Minimum direct gap, volume per atom and formation energy across crystals that contain selenium

We calculate the minimum direct gap, volume per atom and formation energy of 9 crystals that contain selenium with PBEsol, running GPAW, and collect the results in this table. The formula alone fixes the mean atomic mass, so this column is not a calculated result.

```
crystal	minimum direct gap (eV)	volume per atom (Å³)	formation energy (eV/atom)	mean atomic mass (u)
BiSbTe2Se2 (Cm)	0.4	31.9	-0.157	124
InPbAsSe (R3m)	0.6	32.9	-0.150	119
BiSbSe3 (C2)	0.6	26.9	-0.230	114
CdPbSeS (P3m1)	1.5	31.1	-0.425	108
Zn2TeSe (Pm)	1.0	24.9	-0.517	84
CuAsSe2 (R3m)	0.7	23.1	0.008	74
Sc2Ti2Se7 (C2/m)	0.3	26.4	-1.180	67
Mg3HgSeS3 (P3m1)	1.3	24.2	-1.066	56
MgZn3SeS3 (P3m1)	1.8	20.8	-0.918	49
```

A higher mean atomic mass generally goes with a larger volume per atom in this table. Compare BiSbTe2Se2 with InPbAsSe: BiSbTe2Se2 has a higher mean atomic mass (124 u against 119 u), and still its volume per atom is smaller (31.9 Å³ against 32.9 Å³). The table's largest volume per atom belongs to InPbAsSe (32.9 Å³), its smallest to MgZn3SeS3 (20.8 Å³).